Each row gives effective hole mass, mean nearest-neighbour distance, minimum direct gap and formation energy for one of 9 crystals that contain germanium. The numbers were calculated with r2SCAN, using VASP 6.6.1.

| crystal | structure | hole mass (mₑ) | mean nearest-neighbour distance (Å) | minimum direct gap (eV) | formation energy (eV/atom) |
|---|---|---|---|---|---|
| Si3Ge2Sn | P3m1 | 0.1 | 2.4099 | 0.464 | 0.09 |
| ZnGe2SnN4 | Cm | 0.8 | 1.9005 | 1.071 | 0.05 |
| Ge3Sb2Te3S3 | Cm | 0.2 | 2.5571 | 0.671 | −0.08 |
| MgGeAs2 | Pna2_1 | 0.2 | 2.4688 | 1.274 | −0.36 |
| GeSnO4 | P321 | 1.6 | 1.8153 | 2.918 | −1.55 |
| Mg2GeSnO4 | Cm | 0.8 | 2.0312 | 2.412 | −1.86 |
| SiGe3O8 | C2/m | 1.3 | 1.8226 | 3.114 | −2.11 |
| HfSiGe2Sn4O16 | Fmmm | 1.9 | 1.9284 | 2.127 | −2.17 |
| Ti3GeO8 | Pmmm | 1.9 | 1.9308 | 1.851 | −2.98 |

Crystals with a higher formation energy mostly have a smaller effective hole mass. ZnGe2SnN4 breaks the pattern when set beside MgGeAs2. Its formation energy is higher (0.05 eV/atom against −0.36 eV/atom). Its effective hole mass, however, is larger (0.8 mₑ against 0.2 mₑ). The highest formation energy in the table belongs to Si3Ge2Sn, at 0.09 eV/atom. The lowest belongs to Ti3GeO8, at −2.98 eV/atom.